### Table of minimum direct gaps for crystals that contain tantalum

Listed below are the calculated minimum direct gaps of 16 crystals that contain tantalum. The calculations were done with PBE in VASP. Before these calculations, the structures were relaxed with a different method, PBEsol. No calculation is needed for the mean atomic mass, which follows from the formula.

| crystal | structure | mean atomic mass (u) | minimum direct gap (eV) |
|---|---|---|---|
| Li7TaO6 | R3 | 23.3 | 4.76 |
| YTaO4 | Pmn2_1 | 55.6 | 4.59 |
| LiTaO3 | R3c | 47.2 | 3.85 |
| NaLiTa2O6 | R32 | 48.8 | 3.11 |
| Li2TaNbO6 | R-3 | 38.4 | 3.03 |
| TaInO4 | I4_1/amd | 60.0 | 2.98 |
| YTaO4 | P-4m2 | 55.6 | 2.86 |
| MgTiTa2O8 | P2 | 46.8 | 2.85 |
| TaVAl2O8 | Cm | 34.5 | 2.27 |
| Sr2TaBiO6 | Amm2 | 66.1 | 1.75 |
| TaBiO4 | Cmmm | 75.7 | 1.74 |
| SrTaNO2 | Pmm2 | 62.9 | 1.01 |
| Sr4TaRhO8 | C2/m | 54.5 | 0.84 |
| TaIrO4 | P2_1/c | 72.9 | 0.80 |
| TaNbN2 | Imm2 | 75.5 | 0.62 |
| Ta2Pt3Se8 | Pbam | 121.5 | 0.55 |

The largest minimum direct gap in the table belongs to Li7TaO6, with 4.76 eV, and the smallest minimum direct gap to Ta2Pt3Se8, with 0.55 eV. In most cases, a higher mean atomic mass goes together with a smaller minimum direct gap.

YTaO4 (Pmn2_1) is an exception to this trend: its mean atomic mass is higher than that of TaVAl2O8 (55.6 u against 34.5 u), yet its minimum direct gap is larger (4.59 eV against 2.27 eV). The 4 crystals that contain lithium have a mean minimum direct gap of 3.69 eV, compared with 1.91 eV for the remaining crystals.

It should be kept in mind that such calculations cannot tell whether every one of these crystals can actually be made. Some are known only on paper.